### Density, effective electron mass, formation energy and effective hole mass: results for crystals of space group Pm

The table below lists density, effective electron mass, formation energy and effective hole mass for 7 crystals of space group Pm, calculated with r2SCAN in VASP 6.6.1.

| crystal | density (g/cm³) | electron mass (mₑ) | formation energy (eV/atom) | hole mass (mₑ) |
|---|---|---|---|---|
| Mg3Zn5Se8 | 4.454 | 0.162 | -1.0680 | 0.41 |
| Al7Ga2InSb6As4 | 4.498 | 0.101 | -0.3426 | 0.20 |
| Al2Ga3In2BP8 | 3.829 | 0.349 | -0.4086 | 0.27 |
| Si11Ge5 | 3.345 | 0.267 | 0.0241 | 0.17 |
| Si5SnC6 | 4.096 | 0.294 | -0.1025 | 0.55 |
| HfTi2SiO8 | 5.801 | 1.232 | -3.2965 | 1.83 |
| Y2Tl2S3O | 5.880 | 0.652 | -1.9627 | 0.45 |

Density and formation energy tend to move in opposite directions: where density is higher, formation energy is usually lower. The tendency does not hold for Al7Ga2InSb6As4 and Mg3Zn5Se8. With density values of 4.498 g/cm³ and 4.454 g/cm³, the formation energy of Al7Ga2InSb6As4 is higher: -0.3426 eV/atom against -1.0680 eV/atom. At the top of the density range is Y2Tl2S3O with 5.880 g/cm³. At the bottom is Si11Ge5 with 3.345 g/cm³.